# Summary of substitution energy and distance to the site's neighbours in phosphorus-doped crystals

For 18 phosphorus-doped crystals, we calculated the substitution energy and distance to the site's neighbours with PET-OMat-S+D3(BJ), using UPET 0.3.1, and collect the results here.

| crystal | crystal structure | defect | substitution energy (eV) | mean distance to neighbours (Å) |
|---|---|---|---|---|
| BaSi2 | Pnma | P-doped, cell of 24 atoms | -0.7 | 2.3383 |
| Al2CS | R3m | P-doped, −3.6% biaxial strain in the (0001) plane, cell of 28 atoms | -0.2 | 2.2634 |
| W2TeSe3 | P3m1 | P-doped, cell of 24 atoms | -0.2 | 2.4484 |
| ZrGeTe | P4/nmm | P-doped, cell of 24 atoms | 0.3 | 3.1304 |
| SbAs3Te6 | P2_1/m | P-doped, cell of 40 atoms | 0.4 | 2.7874 |
| Se | P3_121 | P-doped, cell of 27 atoms | 0.6 | 2.3163 |
| WMoSe3S | P3m1 | P-doped, cell of 24 atoms | 0.8 | 2.4577 |
| Bi3Te2Se | P3m1 | P-doped, cell of 36 atoms | 1.0 | 2.7906 |
| BiSbSe2I2 | Pmn2_1 | P-doped, cell of 24 atoms | 1.3 | 2.6494 |
| WS2 | P6_3/mmc | P-doped, cell of 24 atoms | 1.5 | 2.4476 |
| W3MoS8 | Pmm2 | P-doped, cell of 24 atoms | 1.5 | 2.4422 |
| SnSeS | P2/m | P-doped, cell of 24 atoms | 1.6 | 2.5982 |
| ZrSnSe2S2 | Pm | P-doped, cell of 24 atoms | 1.8 | 2.6256 |
| Sn2SeS3 | P3m1 | P-doped, cell of 24 atoms | 1.9 | 2.5909 |
| ZnCdSeS | Pmm2 | P-doped, cell of 32 atoms | 2.0 | 2.3808 |
| Al2SeS | P-6m2 | P-doped, cell of 32 atoms | 2.0 | 2.3222 |
| AlInS3 | R3c | P-doped, cell of 30 atoms | 2.2 | 2.4871 |
| Hf2Se3S | P3m1 | P-doped, cell of 24 atoms | 2.4 | 2.5391 |

Comparing substitution energy with distance to the site's neighbours across the table reveals no clear pattern.

For the defect energies, atoms are exchanged with the pure elements, and every defect is neutral.